## Data set on crystals that contain germanium, with density and formation energy

The table lists density and formation energy for 9 crystals that contain germanium, all calculated with PBE in VASP.

| crystal | structure | density (g/cm³) | formation energy (eV/atom) |
|---|---|---|---|
| Al8Si2GeC3 | Cm | 2.8 | 0.13 |
| Ge13Sn3 | P3m1 | 5.2 | 0.05 |
| CdGeSbN | P3m1 | 5.8 | 0.27 |
| SiGeSn2O8 | C2/m | 6.0 | -1.79 |
| GeSnO2 | R-3m | 6.1 | -0.73 |
| TiNbGe2 | Cmmm | 7.1 | -0.34 |
| Mo5Ge6Pb | P3m1 | 7.6 | 0.39 |
| TiNiWMoGe8 | Pm | 8.2 | -0.09 |
| Ni3Pt5Si6Ge2 | Pm | 10.4 | -0.54 |

In this set, density and formation energy appeared unrelated. The formation energy ranged from -1.79 eV/atom for SiGeSn2O8 to 0.39 eV/atom for Mo5Ge6Pb. A mean formation energy of -0.82 eV/atom was found for the 3 crystals that contain tin, and of -0.03 eV/atom for the others.